### Crystals that contain zirconium: calculated maximum atomic spin moments

Calculated values of the maximum atomic spin moments are presented for 8 crystals that contain zirconium. The calculations were carried out with FLEUR at the WC level. The geometries used here were obtained from earlier relaxations with PBEsol. The mean atomic mass listed in the table is obtained from the composition alone and not from the calculations.

| crystal | structure | mean atomic mass (u) | max. spin moment of an atom (μB) |
|---|---|---|---|
| ZrCo2Sn | Heusler | 82.0 | 1.1 |
| Sr2ZrRuO6 | I4/m | 46.4 | 1.2 |
| ZrFe2 | cubic Laves | 67.6 | 1.7 |
| ZrHfCrN3 | P3m1 | 60.6 | 1.9 |
| ZrMn6Al3As3 | P-6m2 | 55.9 | 2.0 |
| ZrCrN2 | R-3m | 42.8 | 2.0 |
| Zr3HfCr2N6 | P-3m1 | 53.3 | 2.2 |
| Zr2MnMoB8 | Pmmm | 35.0 | 2.7 |

A higher mean atomic mass is, for the most part, accompanied by a smaller maximum atomic spin moment. ZrHfCrN3 and Sr2ZrRuO6 run counter to this tendency. The mean atomic mass of ZrHfCrN3 (60.6 u) exceeds that of Sr2ZrRuO6 (46.4 u), whereas the maximum atomic spin moment of ZrHfCrN3 (1.9 μB) is larger than that of Sr2ZrRuO6 (1.2 μB). Across the table, the maximum atomic spin moment spans from 1.1 μB in ZrCo2Sn up to 2.7 μB in Zr2MnMoB8.